## Computed distance to the site's neighbours, substitution energy and change in volume per atom of tungsten-doped crystals

For 7 tungsten-doped crystals, distance to the site's neighbours, substitution energy and change in volume per atom were calculated with PET-MAD-S 1.6 in UPET. The table sums up what came out.

| crystal | crystal structure | defect | mean distance to neighbours (Å) | substitution energy (eV) | change in volume (%) |
|---|---|---|---|---|---|
| TiN | rock salt | W-doped, cell of 32 atoms | 2.1467 | 4.0 | 0.04 |
| TaNb4N5 | P-6m2 | W-doped, cell of 40 atoms | 2.1951 | 2.1 | -0.43 |
| TaNb2C3 | P-3m1 | W-doped, cell of 24 atoms | 2.2095 | 1.7 | -0.83 |
| HfTiSi4 | F222 | W-doped, cell of 36 atoms | 2.7257 | 0.8 | -0.67 |
| TaCo6Mo | P4/mmm | W-doped, cell of 32 atoms | 2.5154 | 0.8 | -0.49 |
| TiMoSi4 | F222 | W-doped, cell of 36 atoms | 2.6447 | 0.5 | 0.03 |
| Cu3SbS4 | I-42m | W-doped, cell of 32 atoms | 2.2496 | -0.9 | -1.21 |

In most cases a larger distance to the site's neighbours goes along with a lower substitution energy. W-doped HfTiSi4 goes against this: its distance to the site's neighbours is larger than that of W-doped Cu3SbS4 (2.7257 Å against 2.2496 Å), yet its substitution energy is higher (0.8 eV against -0.9 eV). Of all the crystals listed, W-doped TiN has the highest substitution energy (4.0 eV) and W-doped Cu3SbS4 the lowest (-0.9 eV).

We treat the defects as neutral and take the pure elements as the source and sink for exchanged atoms.